Calculated density of states near the Fermi level and formation energy for a set of crystals that contain selenium

For 11 crystals that contain selenium, density of states near the Fermi level and formation energy were calculated with PBE+D3(BJ) in GPAW 26.7.0 and are tabulated below. Unlike the other columns, the mean atomic mass is fixed by the formula alone.

| crystal | structure | DOS within 0.2 eV of the Fermi level (states/eV per atom) | mean atomic mass (u) | formation energy (eV/atom) |
|---|---|---|---|---|
| GaAgTeSe | P3m1 | 0.43 | 96 | −0.002 |
| HfSnTe2Se2 | Pm | 0.26 | 118 | −0.620 |
| Nb2Te2SeS | P3m1 | 1.05 | 92 | −0.718 |
| TaPtSeS3 | Pm | 0.56 | 92 | −0.675 |
| GaAuTeSe | P3m1 | 0.37 | 118 | −0.024 |
| TiWTeSe3 | P3m1 | 0.33 | 99 | −0.650 |
| TaWSe2S2 | P3m1 | 0.43 | 98 | −0.862 |
| Sn3Te4Se2 | P3m1 | 0.53 | 114 | −0.190 |
| TaNb2Se6 | C2/m | 0.44 | 93 | −0.834 |
| VBiSe2S2 | P3m1 | 0.55 | 80 | −0.309 |
| GaCuTeSe | P3m1 | 0.53 | 85 | −0.056 |

Where the mean atomic mass is higher, the density of states near the Fermi level is usually lower. One departure: Sn3Te4Se2 exceeds GaAgTeSe in mean atomic mass (114 u against 96 u), while its density of states near the Fermi level of 0.53 states/eV per atom is higher than the 0.43 states/eV per atom of GaAgTeSe. Nb2Te2SeS and TaNb2Se6 have nearly the same mean atomic mass (92 u and 93 u) but clearly different densities of states near the Fermi level (1.05 states/eV per atom and 0.44 states/eV per atom). The density of states near the Fermi level drops monotonically down the group (GaCuTeSe 0.53 states/eV per atom, GaAgTeSe 0.43 states/eV per atom, GaAuTeSe 0.37 states/eV per atom). The density of states near the Fermi level ranges from 0.26 states/eV per atom for HfSnTe2Se2 to 1.05 states/eV per atom for Nb2Te2SeS.